Here we collect 10 films that contain oxygen and list their ionisation energy, minimum direct gap and electron affinity. All values were calculated with r2SCAN, using the unnamed code. Keep in mind that the structures were not relaxed with the same method: the relaxation was done with PBEsol.

```
crystal,crystal structure,film,ionisation energy (eV),minimum direct gap (eV),electron affinity (eV)
CdSnO3(11-20),R-3,8.2 Å,7.14,1.71,5.43
SbPO4(010),P2_1/m,14.6 Å,7.06,4.31,2.90
CdTiO3(10-11),R-3,4.3 Å,6.08,3.17,3.21
Zn3CdO4(11-20),P3m1,4.9 Å,6.04,1.68,4.37
MgZnO2(11-20),P3m1,4.9 Å,5.78,2.62,3.18
SrTaNO2(010),Pmc2_1,11.5 Å,5.68,2.26,3.42
Ag2O(111),Pn-3m,5.4 Å,5.39,0.90,4.50
Mg3ZnO4(110),P4/mmm,4.2 Å,5.03,3.41,2.13
Ca3CdO4(110),P4/mmm,7.1 Å,4.28,2.71,1.91
LaLuY2O6(11-20),P3m1,5.5 Å,4.16,3.15,1.12
```

As a rule, the crystals with a larger minimum direct gap have a smaller electron affinity, though the rule is not strict. SbPO4(010) and LaLuY2O6(11-20) run against this: SbPO4(010) has the larger minimum direct gap (4.31 eV against 3.15 eV), yet its electron affinity is larger (2.90 eV against 1.12 eV). Look also at CdTiO3(10-11) and Ca3CdO4(110). The minimum direct gap is larger for CdTiO3(10-11), with 3.17 eV against 2.71 eV for Ca3CdO4(110). The electron affinity of CdTiO3(10-11), however, is larger: 3.21 eV for CdTiO3(10-11) against 1.91 eV for Ca3CdO4(110). A similar minimum direct gap does not mean a similar electron affinity. For CdTiO3(10-11) the values are 3.17 eV and 3.21 eV, for LaLuY2O6(11-20) they are 3.15 eV and 1.12 eV.